**Volume per atom and minimum direct gap of crystals of two elements**

The volume per atom and minimum direct gap of 13 crystals of two elements were calculated with PBE+D3. The program was SIESTA. The results are in the table. The mean atomic mass was worked out from the formula. It is not a result of the calculations.

| crystal | volume per atom (Å³) | minimum direct gap (eV) | mean atomic mass (u) |
|---|---|---|---|
| LiF (rock salt) | 8.1 | 9.0 | 13 |
| B6P (R-3m) | 8.9 | 2.5 | 14 |
| SiO2 (I4_1/amd) | 8.8 | 6.4 | 20 |
| BP (zinc blende) | 11.8 | 3.4 | 21 |
| MgS (P6_3mc) | 23.0 | 3.5 | 28 |
| MgCl2 (CdI2 type) | 22.7 | 5.5 | 32 |
| K2S (antifluorite) | 33.6 | 2.7 | 37 |
| MgBr2 (CdI2 type) | 26.9 | 4.4 | 61 |
| La2O3 (P-3m1) | 16.4 | 4.0 | 65 |
| GaSe (P6_3mc) | 25.8 | 0.7 | 74 |
| Lu2O3 (P-3m1) | 12.9 | 3.8 | 80 |
| RbI (rock salt) | 50.8 | 3.9 | 106 |
| HgTe (P3_221) | 30.5 | 0.5 | 164 |

RbI has the largest volume per atom in the table, 50.8 Å³. The smallest volume per atom belongs to LiF, with 8.1 Å³. Crystals with a higher mean atomic mass mostly have a larger volume per atom as well.

The trend has exceptions. One is Lu2O3. Its mean atomic mass is 80 u, above the 37 u of K2S. But its volume per atom, 12.9 Å³, is smaller than the 33.6 Å³ of K2S. 3 crystals in the table contain oxygen. Their mean volume per atom is 12.7 Å³. The other crystals have a mean volume per atom of 24.2 Å³.